Values of minimum direct gaps for a set of crystals that contain yttrium

The following table collects calculated minimum direct gaps for 9 crystals that contain yttrium. We obtain them with r2SCAN in VASP. Keep in mind where the structures come from. They were relaxed earlier with PBEsol. Unlike the other columns, the mean atomic mass needs no calculation. The formula gives it.

```
crystal           mean atomic mass (u)  minimum direct gap (eV)
Y2SeO2 (I4/mmm)                  57.76                    3.130
YAl3Ga2N6 (P3m1)                 32.78                    2.652
YScN2 (C2/m)                     40.47                    0.997
Y3TaO7 (Cmcm)                    50.88                    4.024
LaYO3 (P2_1/m)                   55.16                    4.615
LiYO2 (P2_1/c)                   31.96                    4.907
Y2SiGeO7 (Cm)                    35.50                    5.142
LaYSc2O6 (P-3m1)                 41.37                    3.730
YNbO4 (I-4m2)                    40.97                    2.750
```

For Y2SiGeO7 the minimum direct gap is 5.142 eV. No crystal in the table goes above that. For YScN2 it is 0.997 eV, and none goes below. Now compare mean atomic mass and minimum direct gap. In this table there is no clear relation between them. The mean atomic mass of YScN2 is 40.47 u. That of YNbO4 is 40.97 u, almost the same. The minimum direct gap values are 0.997 eV and 2.750 eV. These differ clearly.